### Computed longitudinal speed of sound and mean nearest-neighbour distance of crystals that contain tin

The values of longitudinal speed of sound and mean nearest-neighbour distance shown here for 13 crystals that contain tin come from SevenNet-l3i5 calculations carried out in SevenNet.

```
crystal	longitudinal speed of sound (km/s)	mean nearest-neighbour distance (Å)
Hf2SiSnO8 (Imm2)	6.5	1.92
Si5Ge6Sn (Cm)	5.2	2.44
La2HgSnO6 (R-3)	3.8	2.19
Zr2GeSnO8 (Immm)	7.3	2.00
ZrHf2SnO8 (Pm)	5.2	2.07
HfSnO3 (Pnma)	5.0	2.14
Cd2GeSnO6 (R3)	5.9	2.01
Cu5AuSn6 (P-3m1)	3.4	2.64
SiGeSnN4 (P2_1/m)	6.9	1.82
Sc2SiSnO7 (Cm)	6.8	1.84
Sn3N4 (I-43d)	4.9	2.07
CoNiAu2Sn4 (C2/m)	3.5	2.64
Si3GeSn2N8 (Pm)	7.2	1.80
```

There is a general tendency here: where the mean nearest-neighbour distance is larger, the longitudinal speed of sound is usually lower. This does not hold for Si5Ge6Sn and Sn3N4. The mean nearest-neighbour distance of Si5Ge6Sn is larger (2.44 Å against 2.07 Å), but its longitudinal speed of sound of 5.2 km/s is higher than the 4.9 km/s of Sn3N4. Likewise, Zr2GeSnO8 and SiGeSnN4 do not follow the trend. The mean nearest-neighbour distance of Zr2GeSnO8 is larger, at 2.00 Å against 1.82 Å for SiGeSnN4, yet the longitudinal speed of sound of Zr2GeSnO8, 7.3 km/s, is higher than that of SiGeSnN4, 6.9 km/s. The longitudinal speed of sound ranges from 3.4 km/s for Cu5AuSn6 up to 7.3 km/s for Zr2GeSnO8.

Calculations of this kind do not show whether all of these crystals can be made, and some of them exist only on paper.